## Table of mean nearest-neighbour distance, Debye temperature and elastic constant C44 for crystals of two elements

Listed here are 15 crystals of two elements with their mean nearest-neighbour distance, Debye temperature and elastic constant C44. The values come from calculations with MACE-MPA-0+D3(BJ), run in MACE. Only the formula is needed for the mean atomic mass, which is therefore not a result of the calculations.

```
crystal             mean nearest-neighbour distance (Å)  elastic Debye temperature (K)  mean atomic mass (u)  C44 (GPa)
BaSe (rock salt)                                   3.30                         223.00                   108       17.9
SrS (rock salt)                                    2.99                         340.77                    60       27.1
CdTe2 (Pa-3)                                       2.84                         155.39                   123       12.8
AgI (wurtzite)                                     2.81                          89.33                   117        3.4
ZnTe (wurtzite)                                    2.65                         204.20                    96       16.2
NbAs (I4_1md)                                      2.59                         467.19                    84      104.1
SrO (rock salt)                                    2.58                         445.54                    52       54.4
MgS (rock salt)                                    2.57                         601.40                    28       60.9
InP (wurtzite)                                     2.56                         275.57                    73       25.9
AlAs (zinc blende)                                 2.45                         362.74                    51       49.1
CdO (wurtzite)                                     2.21                         206.64                    64       17.5
HfO2 (fluorite)                                    2.19                         495.96                    70       65.5
Sn3N4 (P6_3/m)                                     2.04                         326.97                    59       26.6
GaN (wurtzite)                                     1.95                         595.20                    42       81.7
AlN (wurtzite)                                     1.89                         869.82                    20      105.8
```

A higher elastic constant C44 goes, on the whole, with a higher Debye temperature. Compared with MgS, NbAs has a higher elastic constant C44, 104.1 GPa against 60.9 GPa. Even so, its Debye temperature of 467.19 K is lower than that of MgS, 601.40 K. AlN shows the highest elastic constant C44 in the table (105.8 GPa), while AgI shows the lowest (3.4 GPa).